Density, lattice parameter c and band gap for crystals of space group I4_1/a

These are my TM results from VASP for 6 crystals of space group I4_1/a, listing the density, lattice parameter c and band gap of each.

<table>
<tr><th>crystal</th><th>density (g/cm³)</th><th>c (Å)</th><th>band gap (eV)</th></tr>
<tr><td>LaNbS4</td><td>4.05</td><td>14.40</td><td>1.4</td></tr>
<tr><td>LuNbS4</td><td>5.03</td><td>13.61</td><td>0.7</td></tr>
<tr><td>LaNbSe4</td><td>5.39</td><td>15.09</td><td>0.9</td></tr>
<tr><td>LaNbO4</td><td>5.84</td><td>11.56</td><td>4.3</td></tr>
<tr><td>ZrHfO4</td><td>8.28</td><td>10.40</td><td>4.3</td></tr>
<tr><td>AuSn4</td><td>9.01</td><td>13.00</td><td>0.0</td></tr>
</table>

As a rough trend, the entries with a higher density have a smaller lattice parameter c. It doesn't hold for every pair. For LaNbSe4 I get a density of 5.39 g/cm³ and a lattice parameter c of 15.09 Å, for LaNbS4 a density of 4.05 g/cm³ and a lattice parameter c of 14.40 Å, so LaNbSe4 has the higher density but its lattice parameter c is larger. Taking only the 3 crystals that contain lanthanum, the average density is 5.09 g/cm³. The remaining crystals average 7.44 g/cm³.